The table lists the maximum atomic spin moment, density of states near the Fermi level, surface energy and work function of 10 films that contain cobalt, calculated with PBEsol in GPAW 26.7.0.

```
crystal       crystal structure    film  max. spin moment of an atom (μB)  DOS within 0.2 eV of the Fermi level (states/eV per atom)  surface energy (J/m²)  work function (eV)
CoAg(10-10)                R-3m   5.4 Å                               1.8                                                       1.17                   1.45               4.588
CoSi2(110)               P4/mmm   3.8 Å                               0.0                                                       0.65                   1.67               4.905
Co2Ge(010)                 Pnma   5.7 Å                               1.3                                                       1.24                   2.13               4.809
CoCu(10-10)               P-3m1   8.6 Å                               1.7                                                       0.68                   2.19               4.879
Fe2CoNi(100)               Pmma   7.0 Å                               2.8                                                       1.17                   2.78               4.766
FeCo3(100)                 P2/m   8.4 Å                               2.8                                                       1.12                   2.93               4.486
MnFe2Co(110)               P4mm   3.9 Å                               3.4                                                       1.25                   2.95               4.715
Co2Rh(10-10)              P-3m1   6.7 Å                               1.8                                                       1.34                   2.96               4.790
Co3Ni2(001)                C2/m  11.6 Å                               1.8                                                       1.18                   3.04               4.599
Co5Ir(010)                 Cmmm  21.0 Å                               1.8                                                       1.47                   3.07               4.770
```

In this set, the maximum atomic spin moment is largest for MnFe2Co(110) (3.4 μB) and smallest for CoSi2(110) (0.0 μB). Broadly, a larger maximum atomic spin moment goes with a smaller work function in this set. Despite a maximum atomic spin moment of 2.8 μB, larger than the 1.8 μB of CoAg(10-10), Fe2CoNi(100) has a work function of 4.766 eV, which is larger than the 4.588 eV of CoAg(10-10). The 3 crystals that contain iron have a mean maximum atomic spin moment of 3.0 μB, the others 1.5 μB.